### Computed mean nearest-neighbour distance, bulk modulus and Young's modulus of crystals that contain nickel

The values of mean nearest-neighbour distance, bulk modulus and Young's modulus below were calculated, not measured. They cover 16 crystals that contain nickel and were obtained with MACE-MPA-0 in MACE.

\begin{tabular}{lrrr}
\hline
crystal & mean nearest-neighbour distance (Å) & bulk modulus (GPa) & Young's modulus (GPa) \\
\hline
NiIr3 (Cu3Au type) & 2.692 & 341.4 & 426.66 \\
NiRh2Te4 (Cm) & 2.645 & 81.2 & 81.29 \\
CoNi2PtMo4 (P4/mmm) & 2.638 & 257.9 & 250.46 \\
Ni2SnBi (P-3m1) & 2.624 & 90.9 & 111.17 \\
Co2Ni2Pt3Ru (P4mm) & 2.614 & 228.1 & 266.92 \\
Ni2Au (C2/m) & 2.577 & 156.5 & 140.86 \\
MnNi2Mo (Pmmm) & 2.520 & 172.3 & 224.07 \\
Fe2Co2NiPd (P4/mmm) & 2.459 & 167.5 & 146.49 \\
Hf3TiNi4Si4 (P-43m) & 2.454 & 157.8 & 197.13 \\
Fe3Co2Ni2 (Cm) & 2.426 & 188.3 & 165.66 \\
HfNiSi4 (R-3m) & 2.390 & 110.2 & 148.71 \\
CoNiPd2Si2Ge2 (Pm) & 2.382 & 145.7 & 153.75 \\
Sc2Ni3S2 (R-3m) & 2.340 & 86.7 & 111.05 \\
Co4NiSi10 (C2/m) & 2.318 & 191.3 & 188.50 \\
CoNiB (Fmmm) & 2.121 & 242.1 & 281.67 \\
NiSiN2 (P3m1) & 1.785 & 147.5 & 142.15 \\
\hline
\end{tabular}

Of all entries, NiIr3 has the highest bulk modulus (341.4 GPa). NiRh2Te4 has the lowest (81.2 GPa). The Young's modulus and the bulk modulus tend to rise together. The tendency does not hold for HfNiSi4 and Ni2Au. HfNiSi4 has a higher Young's modulus (148.71 GPa vs. 140.86 GPa). Its bulk modulus is nonetheless lower (110.2 GPa vs. 156.5 GPa).